### Band gap, volume per atom and density of crystals of space group P3m1 that contain antimony

This entry collects band gap, volume per atom and density of 6 crystals of space group P3m1 that contain antimony. We calculated everything with r2SCAN, using the unnamed code. Mean atomic mass is worked out from the formula, not computed in the runs.

<table>
<tr><th>crystal</th><th>mean atomic mass (u)</th><th>band gap (eV)</th><th>volume per atom (Å³)</th><th>density (g/cm³)</th></tr>
<tr><td>SrCd2BiSb</td><td>128.6</td><td>0.0</td><td>31.75</td><td>6.73</td></tr>
<tr><td>SrMgCdBiSb</td><td>111.0</td><td>0.7</td><td>31.36</td><td>5.88</td></tr>
<tr><td>GaIn5Sb6</td><td>114.5</td><td>0.0</td><td>34.21</td><td>5.56</td></tr>
<tr><td>SrMg2BiSb</td><td>93.4</td><td>1.3</td><td>31.22</td><td>4.97</td></tr>
<tr><td>AlInSbAs</td><td>84.6</td><td>0.3</td><td>28.89</td><td>4.86</td></tr>
<tr><td>GaAlSb2</td><td>85.1</td><td>0.6</td><td>29.15</td><td>4.85</td></tr>
</table>

Volume per atom and mean atomic mass tend to go up together here: where the volume per atom is larger, the mean atomic mass is mostly higher as well. GaIn5Sb6 and SrCd2BiSb don't fit this. The volume per atom of GaIn5Sb6 is larger (34.21 Å³ vs. 31.75 Å³), but its mean atomic mass of 114.5 u is lower than the 128.6 u of SrCd2BiSb. GaIn5Sb6 comes out with the largest volume per atom, 34.21 Å³. The smallest volume per atom belongs to AlInSbAs, at 28.89 Å³.